## Volume per atom, formation energy and density of states near the Fermi level computed for crystals of two elements

The volume per atom, formation energy and density of states near the Fermi level given below for 12 crystals of two elements come from calculations with PBEsol in Quantum ESPRESSO 7.5.

| crystal | volume per atom (Å³) | formation energy (eV/atom) | DOS within 0.2 eV of the Fermi level (states/eV per atom) |
|---|---|---|---|
| AgMo (Pmma) | 15.791 | 0.4840 | 0.8 |
| GeSb (CsCl type) | 22.031 | 0.2367 | 0.5 |
| Re2W (Fmmm) | 14.996 | 0.1932 | 0.9 |
| PtIr3 (P6_3/mmc) | 14.350 | 0.1730 | 1.5 |
| Ta6W (Fmmm) | 17.307 | -0.0101 | 1.2 |
| Cu3Sn (P6_3/mmc) | 13.838 | -0.0229 | 0.3 |
| V2W3 (C2/m) | 14.617 | -0.0710 | 0.6 |
| Ti3Pb (P6_3/mmc) | 17.956 | -0.1128 | 1.1 |
| TiAl (Pmmm) | 16.298 | -0.2013 | 1.0 |
| ZnNi (CsCl type) | 11.446 | -0.2512 | 0.6 |
| Zr2Ni (I4/mcm) | 17.708 | -0.3445 | 1.0 |
| ZrTe (NiAs type) | 23.252 | -0.9347 | 0.4 |

The largest volume per atom in the table belongs to ZrTe, at 23.252 Å³, while ZnNi has the smallest, at 11.446 Å³. We see no clear connection between the formation energy and the volume per atom among these crystals.